For 6 point defects in crystals that contain lithium, the distance to the site's neighbours and change in volume per atom were calculated with rSCAN using GPAW 26.7.0. The results are collected in the following table.

```
crystal	crystal structure	defect	mean distance to neighbours (Å)	change in volume (%)
LiPd2Ge	Heusler	25% Al	2.6059	-0.406
Li3NbS4	P-43m	16.7% Ga	2.6970	5.980
LiGaS2	R3m	12.5% Br	2.7094	7.434
Li2ZnCdP2	P-4m2	25% Pb	2.7737	16.502
LiBr	rock salt	12.5% Mn	2.7802	1.865
Li2MgTl	Heusler	25% Zn	2.8365	-2.245
```

Within this set, the distance to the site's neighbours shows no evident dependence on the change in volume per atom. Of the crystals in the table, Li2MgTl with 25% Zn has the largest distance to the site's neighbours (2.8365 Å) and LiPd2Ge with 25% Al the smallest (2.6059 Å).